Each row holds one of 7 crystals with the spinel structure. The columns give the lattice parameter a and band gap, calculated with PBE in VASP.

| crystal | a (Å) | band gap (eV) |
|---|---|---|
| MnAl2O4 | 8.263 | 2.321 |
| Al2HgS4 | 10.398 | 1.275 |
| ZnIn2S4 | 10.743 | 1.114 |
| MnCr2S4 | 10.118 | 0.368 |
| ZnCr2Te4 | 11.432 | 0.000 |
| MgV2O4 | 8.451 | 0.000 |
| MnFe2O4 | 8.450 | 0.000 |

In this table, the lattice parameter a does not follow the band gap in any clear way.